Using PBEsol in CP2K, we obtained the band gap, effective electron mass and effective hole mass of 12 crystals that contain indium. The table shows them.

<table>
<tr><th>crystal</th><th>structure</th><th>band gap (eV)</th><th>electron mass (mₑ)</th><th>hole mass (mₑ)</th></tr>
<tr><td>InPbI3</td><td>Cmcm</td><td>1.64</td><td>0.31</td><td>1.0</td></tr>
<tr><td>AlGaIn3P5</td><td>C222_1</td><td>1.00</td><td>0.08</td><td>0.2</td></tr>
<tr><td>ScAlGa2In4O12</td><td>P1</td><td>1.49</td><td>0.22</td><td>2.5</td></tr>
<tr><td>KLaTaInO6</td><td>P4mm</td><td>1.54</td><td>0.43</td><td>1.5</td></tr>
<tr><td>ScGa2InO6</td><td>P-3m1</td><td>1.88</td><td>0.29</td><td>2.2</td></tr>
<tr><td>ScAlIn2N4</td><td>R-3m</td><td>1.67</td><td>0.47</td><td>0.6</td></tr>
<tr><td>YIn3C3</td><td>P6_3/mmc</td><td>0.48</td><td>0.09</td><td>0.2</td></tr>
<tr><td>ScAl2InO6</td><td>P-3m1</td><td>2.86</td><td>0.44</td><td>1.5</td></tr>
<tr><td>ScGa2InS6</td><td>P-3m1</td><td>0.44</td><td>0.23</td><td>0.4</td></tr>
<tr><td>MnIn2CdCl6</td><td>R3</td><td>1.88</td><td>1.11</td><td>1.3</td></tr>
<tr><td>AlIn4P5</td><td>Imm2</td><td>0.86</td><td>0.07</td><td>0.2</td></tr>
<tr><td>AlGaInP3</td><td>P3m1</td><td>0.97</td><td>0.11</td><td>0.2</td></tr>
</table>

In most cases, a larger band gap goes with a larger effective hole mass. Compare MnIn2CdCl6 with ScAlGa2In4O12. The band gap of MnIn2CdCl6 is larger, at 1.88 eV against 1.49 eV. But its effective hole mass is smaller, at 1.3 mₑ against 2.5 mₑ. On average, the effective hole mass is 1.9 mₑ for the 4 crystals that contain oxygen. For the rest, it is 0.5 mₑ.